## Results for crystals that contain magnesium: maximum atomic spin moments

The table lists the maximum atomic spin moments of 15 crystals that contain magnesium, calculated with r2SCAN in VASP 6.6.1. The crystal structures were relaxed beforehand with PBE+U. The mean atomic mass is not a computed result. It follows from the chemical formula.

```
crystal                max. spin moment of an atom (μB)  mean atomic mass (u)
Na2MgV2O7 (P-42_1m)                                0.00                  23.7
Na4MgCo3F12 (Cmmm)                                 2.75                  26.1
MgV7O12 (P1)                                       1.87                  28.6
Mg2Ni9O13 (C2/m)                                   1.53                  32.7
Li3MgV8O16 (Cm)                                    1.89                  25.3
MgMnGeO4 (Pnma)                                    4.57                  30.8
MgV2O5 (Cmcm)                                      1.04                  25.8
MgFe11O16 (Pmm2)                                   4.06                  31.9
Cs3MgNi2F9 (P6_3/mmc)                              1.76                  47.4
Na2MgVF8 (I-4)                                     0.99                  22.8
Mg4MnO5 (P3m1)                                     4.47                  23.2
MgMn2O4 (Fddd)                                     3.71                  28.3
MgV2Ag2F14 (C2/m)                                  0.94                  32.0
MgMn2Ni2O8 (Cmce)                                  1.65                  29.2
MgNb2Cr2O9 (Cmc2_1)                                2.90                  32.7
```

- The data give no clear trend of maximum atomic spin moment with mean atomic mass.
- Of all entries, MgMnGeO4 has the largest maximum atomic spin moment, at 4.57 μB. Na2MgV2O7 has the smallest, at 0.00 μB.
- Dividing the table by whether the crystals contain vanadium gives 6 crystals with a mean maximum atomic spin moment of 1.12 μB and a remainder with a mean of 3.04 μB.
- With almost equal mean atomic masses, 31.9 u for MgFe11O16 and 32.0 u for MgV2Ag2F14, the two crystals still differ markedly in maximum atomic spin moment: 4.06 μB against 0.94 μB.